Calculated values of lattice parameter c, volume per atom and density for crystals of space group P-4m2 that contain tin

I ran LDA calculations in Quantum ESPRESSO for 8 crystals of space group P-4m2 that contain tin, and the table gives the lattice parameter c, volume per atom and density that came out of them. Unlike the other columns, the mean atomic mass follows from the formula alone.

```
crystal,mean atomic mass (u),c (Å),volume per atom (Å³),density (g/cm³)
Si3Sn,51,5.6926,22.72,3.708
BeSnS2,48,6.3442,20.25,3.933
Si2GeSn,62,5.7411,23.44,4.383
SiGe2Sn,73,5.7908,24.00,5.051
ZnSnSe2,86,6.6118,27.73,5.120
SiGeSn2,85,5.9881,27.01,5.198
Ge2SnC,69,5.9373,18.68,6.133
Ge2SnPb,118,6.1555,29.12,6.717
```

I find the largest volume per atom for Ge2SnPb, 29.12 Å³, and the smallest for Ge2SnC, 18.68 Å³. Crystals with a higher mean atomic mass mostly have a larger volume per atom as well. The tendency does not hold for Ge2SnC and Si3Sn. The mean atomic mass of Ge2SnC is 69 u and that of Si3Sn is 51 u, but the volume per atom of Ge2SnC, 18.68 Å³, is smaller than the 22.72 Å³ of Si3Sn.